The surface energy and mean nearest-neighbour distance of films with (11-20) faces that contain carbon

For 10 films with (11-20) faces that contain carbon we compute the surface energy and mean nearest-neighbour distance with PET-MAD-S 1.6, using UPET 0.3.1, and collect the results in the table below.

```
crystal         crystal structure    film  surface energy (J/m²)  mean nearest-neighbour distance (Å)
Al2TeC(11-20)                 R3m  12.7 Å                   0.40                               2.1075
GeSn4C3(11-20)                R3m   5.7 Å                   0.69                               2.0337
Si2GeC(11-20)                 R3m   5.1 Å                   0.94                               2.0506
ZrSiC2(11-20)                 R3m   8.2 Å                   1.30                               1.9315
Zr2AlC(11-20)            P6_3/mmc   6.6 Å                   2.06                               2.2992
NbSiC2(11-20)                 R3m   8.0 Å                   2.07                               1.9026
TiSiC2(11-20)                P3m1   6.5 Å                   2.16                               1.8668
ScNbC2(11-20)                R-3m   7.9 Å                   3.13                               2.1616
ZrNbC2(11-20)                R-3m   6.5 Å                   3.30                               2.1164
NbWCN(11-20)                 P3m1   4.4 Å                   3.34                               2.0813
```

Zr2AlC(11-20) shows the largest mean nearest-neighbour distance in the table (2.2992 Å), while TiSiC2(11-20) shows the smallest (1.8668 Å). We find no clear connection between the surface energy and the mean nearest-neighbour distance of these crystals.